# Overview of mean nearest-neighbour distance, density and minimum direct gap in crystals that contain calcium

For 11 crystals that contain calcium, the mean nearest-neighbour distance, density and minimum direct gap were calculated with r2SCAN using VASP 6.6.1, and the results are given below.

```
crystal	structure	mean nearest-neighbour distance (Å)	density (g/cm³)	minimum direct gap (eV)
CaLiSb	P4/nmm	2.9673	3.71	1.198
Na3CaYSe4	P-43m	2.8074	3.09	3.293
Ca2GaCuTe4	I-42m	2.7546	4.28	1.177
Ca2BrN	R-3m	2.6181	3.53	2.779
Ca2SiSnP4	I-4	2.4304	3.02	2.187
Ca2ZnO3	P-6m2	2.2115	3.60	2.243
CaBiO3	P2_1/c	2.1846	6.83	1.553
Ca3ZrSn2O9	Cmmm	2.1402	4.91	3.831
CaZrTiPbO6	F-43m	2.1391	6.18	2.996
CaSb2O6	P-31m	2.0398	5.22	3.940
Ca2ZnH6	I4/mmm	1.9735	2.79	2.644
```

Across the table, knowing the mean nearest-neighbour distance of a crystal says little about its density.